The table below lists density of states near the Fermi level and volume per atom for 12 crystals of space group R3m. All values were calculated with PBE+D3(BJ) in VASP.

| crystal | DOS within 0.2 eV of the Fermi level (states/eV per atom) | volume per atom (Å³) |
|---|---|---|
| VGaGe2 | 0.69 | 16.3 |
| NiPtS2 | 0.57 | 15.8 |
| VSnBC | 0.55 | 12.4 |
| NbSbCl | 0.51 | 22.2 |
| ScNbPSe2 | 0.42 | 19.8 |
| Sc2HgTe2O2 | 0.33 | 21.8 |
| GaSbTe3 | 0.33 | 28.6 |
| GaInTeSe2 | 0.26 | 24.8 |
| Hg2SbBr | 0.17 | 35.6 |
| Zn2BiBr | 0.16 | 30.4 |
| Hg2PBr | 0.13 | 29.8 |
| Ga2SbP | 0.04 | 24.3 |

For volume per atom, Hg2SbBr is at the top with 35.6 Å³. VSnBC is at the bottom with 12.4 Å³. Density of states near the Fermi level and volume per atom mostly move in opposite directions. Where the density of states near the Fermi level is higher, the volume per atom is usually smaller. Hg2SbBr and Ga2SbP go against this. Hg2SbBr has the higher density of states near the Fermi level, 0.17 states/eV per atom against 0.04 states/eV per atom. Yet its volume per atom is larger, 35.6 Å³ against 24.3 Å³.